None of the numbers below were measured. The maximum shift of a host atom, defect formation energy, outward shift of the neighbours and gap between filled and empty levels of these 10 point defects in crystals that contain aluminium were calculated with PBE in VASP 6.6.1.

```
crystal     crystal structure                                             defect  max. shift of a host atom (Å)  defect formation energy (eV)  mean outward shift of neighbours (Å)  gap between filled and empty levels (eV)
Al2GaInN4                 I-4                       In vacancy, cell of 31 atoms                          0.282                           5.2                                 0.275                                     0.000
AlSb              zinc blende                Sb-on-Al antisite, cell of 32 atoms                          0.267                           1.3                                 0.267                                     0.428
GaAlN2                   P3m1  Ga-on-Al antisite (site 2 of 3), cell of 48 atoms                          0.062                           1.9                                 0.050                                     2.503
AlGa3Sb4                   Pm  Ga-on-Al antisite (site 2 of 2), cell of 32 atoms                          0.006                           0.0                                -0.004                                     0.022
AlGa5As5P                  Pm  Al-on-Ga antisite (site 2 of 5), cell of 24 atoms                          0.008                          -0.3                                -0.007                                     0.665
AlGa4InN6                P3m1          N vacancy (site 2 of 6), cell of 35 atoms                          0.083                           3.4                                -0.042                                     0.000
AlGa3InSb5               Imm2  Al-on-Sb antisite (site 5 of 5), cell of 30 atoms                          0.164                           1.5                                -0.138                                     0.000
AlGa2In3P6               P3m1  Al-on-In antisite (site 3 of 3), cell of 36 atoms                          0.178                          -0.9                                -0.146                                     0.797
Al3GaSb4                   Cm         Sb vacancy (site 3 of 4), cell of 31 atoms                          0.794                           3.3                                -0.306                                     0.000
Al4SbAs2P                P3m1         As vacancy (site 1 of 2), cell of 31 atoms                          1.147                           3.5                                -0.391                                     0.000
```

On average, the gap between filled and empty levels is 0.090 eV for the 5 crystals that contain antimony and 0.793 eV for the others. Crystals with a higher defect formation energy tend to have a smaller gap between filled and empty levels, though not in every case. The Ga-on-Al antisite in GaAlN2 and the Ga-on-Al antisite in AlGa3Sb4 go against this trend. The Ga-on-Al antisite in GaAlN2 has the higher defect formation energy (1.9 eV against 0.0 eV), yet its gap between filled and empty levels is larger, at 2.503 eV against 0.022 eV.